### Computed distance to the site's neighbours and change in volume per atom for point defects in crystals that contain zinc

For 8 point defects in crystals that contain zinc, the table gives the distance to the site's neighbours and change in volume per atom as obtained from PBE calculations carried out with the unnamed plane-wave code.

```json
[
  {"crystal": "ZnCd3O4", "crystal structure": "P-43m", "defect": "Ga-doped, cell of 32 atoms", "mean distance to neighbours (Å)": 1.900, "change in volume (%)": 0.0},
  {"crystal": "LaZnSbS", "crystal structure": "P4/nmm", "defect": "Sr-doped, cell of 32 atoms", "mean distance to neighbours (Å)": 2.893, "change in volume (%)": 1.0},
  {"crystal": "MgZn2O3", "crystal structure": "P3m1", "defect": "8.33% Ga", "mean distance to neighbours (Å)": 1.911, "change in volume (%)": 0.7},
  {"crystal": "ZnCdTe2", "crystal structure": "P3m1", "defect": "Al-doped, cell of 36 atoms", "mean distance to neighbours (Å)": 2.752, "change in volume (%)": 1.0},
  {"crystal": "Zn3CdS4", "crystal structure": "P3m1", "defect": "Ga-doped, cell of 32 atoms", "mean distance to neighbours (Å)": 2.453, "change in volume (%)": -0.3},
  {"crystal": "Zn5Cd2O7", "crystal structure": "R3m", "defect": "14.3% N", "mean distance to neighbours (Å)": 2.004, "change in volume (%)": -0.6},
  {"crystal": "TiZnIr2", "crystal structure": "Heusler", "defect": "25% W", "mean distance to neighbours (Å)": 2.662, "change in volume (%)": 1.3},
  {"crystal": "ScZnSi", "crystal structure": "P-6m2", "defect": "8.33% Ti", "mean distance to neighbours (Å)": 2.878, "change in volume (%)": -1.3}
]
```

Of the crystals listed, Sr-doped LaZnSbS has the largest distance to the site's neighbours, 2.893 Å, and Ga-doped ZnCd3O4 the smallest, 1.900 Å. No clear trend links the distance to the site's neighbours to the change in volume per atom among the entries listed. Among the entries, 3 crystals contain oxygen. Their distance to the site's neighbours averages 1.938 Å, while the others average 2.728 Å. Sr-doped LaZnSbS and ScZnSi with 8.33% Ti have nearly the same distance to the site's neighbours (2.893 Å and 2.878 Å), but clearly different values of change in volume per atom, 1.0 % and −1.3 %.